This table lists the density of states near the Fermi level and Fermi velocity of 11 crystals that contain sulfur, which I calculated with r2SCAN in GPAW. I took the crystal structures as relaxed with PBEsol and did not relax them again. Unlike the other columns, the mean atomic mass needs no calculation beyond the formula.

| crystal | DOS within 0.2 eV of the Fermi level (states/eV per atom) | mean atomic mass (u) | mean Fermi velocity (×10⁵ m/s) |
|---|---|---|---|
| TiS (WC type) | 0.153 | 40 | 2.44 |
| CdHgS2 (P4/mmm) | 0.195 | 94 | 4.84 |
| TaInS2 (P-6m2) | 0.308 | 90 | 5.31 |
| CuS (P4_2/mmc) | 0.379 | 48 | 6.41 |
| YS (rock salt) | 0.426 | 60 | 9.27 |
| ScS (rock salt) | 0.488 | 39 | 7.81 |
| LaS (rock salt) | 0.523 | 85 | 7.57 |
| TiS (NiAs type) | 0.547 | 40 | 2.83 |
| ZrS (P4/nmm) | 0.588 | 62 | 5.51 |
| CuSbS2 (P3m1) | 0.600 | 62 | 3.93 |
| V2SeS (P-6m2) | 0.820 | 53 | 3.17 |

I could not find a clear link between the Fermi velocity and the mean atomic mass in these data. The Fermi velocity is highest for YS, at 9.27 ×10⁵ m/s, and lowest for TiS (WC type), at 2.44 ×10⁵ m/s.